### Results for crystals that contain germanium: effective electron mass and minimum direct gap

This entry records effective electron mass and minimum direct gap of 9 crystals that contain germanium. The values were calculated with rev-vdW-DF2, using CP2K. The structures used here came from an earlier relaxation with PBEsol. The mean atomic mass was not calculated but followed from the formula.

```
crystal   structure  electron mass (mₑ)  mean atomic mass (u)  minimum direct gap (eV)
GeSn5N8          Pm                 0.1                    56                     0.43
Si3GeO8        Cmmm                 0.4                    24                     3.84
HfGeO4       I4_1/a                 0.7                    53                     4.38
MgGeN2         R-3m                 0.4                    31                     2.79
Si2GeO6          C2                 0.5                    25                     4.90
Si3GeO8         R-3                 0.4                    24                     2.79
In2Ge2O7       C2/m                 0.2                    44                     1.96
Mg2GeO4      spinel                 0.3                    26                     3.38
Si5GeN8          Pm                 0.5                    23                     4.36
```

On the whole, a larger effective electron mass went with a larger minimum direct gap in this table. The comparison of MgGeN2 with Mg2GeO4 ran the other way. With 0.4 mₑ against 0.3 mₑ, MgGeN2 had the larger effective electron mass, yet its minimum direct gap of 2.79 eV was smaller than the 3.38 eV of Mg2GeO4.